**Point defects in crystals that contain titanium: maximum atomic spin moment and density of states near the Fermi level**

Here are maximum atomic spin moment and density of states near the Fermi level for 7 point defects in crystals that contain titanium. All values come from PBE calculations run in VASP.

```
crystal,crystal structure,defect,max. spin moment of an atom (μB),DOS within 0.4 eV of the Fermi level (states/eV per atom)
TiCoSi,P-62m,"As-doped, cell of 27 atoms",0.00,0.773
Ti3Cr3Al2C4,P3m1,11.1% Nb,1.50,0.629
TiCl3,–,"12.5% Pb, sheet",0.81,0.582
TiIr2RuO8,Pmmm,"Ir vacancy (site 1 of 2), cell of 23 atoms",0.26,0.557
TiVO4,Cmmm,"O vacancy (next to 2 Ti and 1 V), cell of 23 atoms",1.44,0.476
TiV3O8,P2/m,6.25% P,2.08,0.458
Ti2CrN3,P-3m1,12.5% W,2.47,0.422
```

There is a general tendency for a higher density of states near the Fermi level to come with a smaller maximum atomic spin moment. Ti3Cr3Al2C4 with 11.1% Nb and the Ir vacancy in TiIr2RuO8 don't fit this. The density of states near the Fermi level of Ti3Cr3Al2C4 with 11.1% Nb is higher (0.629 states/eV per atom vs. 0.557 states/eV per atom), but its maximum atomic spin moment of 1.50 μB is larger than the 0.26 μB of the Ir vacancy in TiIr2RuO8. Mean density of states near the Fermi level: 0.497 states/eV per atom for the 3 crystals that contain oxygen, 0.602 states/eV per atom for all others. The density of states near the Fermi level of As-doped TiCoSi is highest in the table at 0.773 states/eV per atom, while that of Ti2CrN3 with 12.5% W is lowest at 0.422 states/eV per atom.